We calculated outward shift of the neighbours and gap between filled and empty levels for 9 point defects in crystals that contain silicon with PBEsol, running SIESTA. The values follow.

```
crystal	crystal structure	defect	mean outward shift of neighbours (Å)	gap between filled and empty levels (eV)
Sc2Si2O7	C2/m	Sc vacancy, cell of 32 atoms	0.4	0.021
SiC	P6_3mc	Si vacancy (site 2 of 2), cell of 31 atoms	0.2	0.344
SnSiO4	Cmmm	Sn-on-Si antisite, +0.8% biaxial strain in the (001) plane, cell of 24 atoms	0.2	1.681
Mg2Si	antifluorite	Mg vacancy, cell of 23 atoms	0.0	0.000
Hf2SiSnO8	I-4m2	Sn-on-Hf antisite (8-fold site), cell of 24 atoms	0.0	2.372
SiSn3O8	R-3	O vacancy (next to 3 Sn), cell of 23 atoms	-0.1	1.083
ZrHfSi2O8	I-4m2	O vacancy (site 1 of 2), cell of 35 atoms	-0.2	2.907
SiO2	C2/c	O vacancy (site 3 of 5), cell of 23 atoms	-0.3	4.853
ZrSiO4	F-43m	O vacancy, cell of 23 atoms	-0.3	3.332
```

Crystals with a larger outward shift of the neighbours mostly have a smaller gap between filled and empty levels. The tendency fails for the Si vacancy in SiC and the Mg vacancy in Mg2Si: outward shift of the neighbours 0.2 Å against 0.0 Å, gap between filled and empty levels 0.344 eV against 0.000 eV. The crystal with the larger outward shift of the neighbours, the Si vacancy in SiC, has the larger gap between filled and empty levels.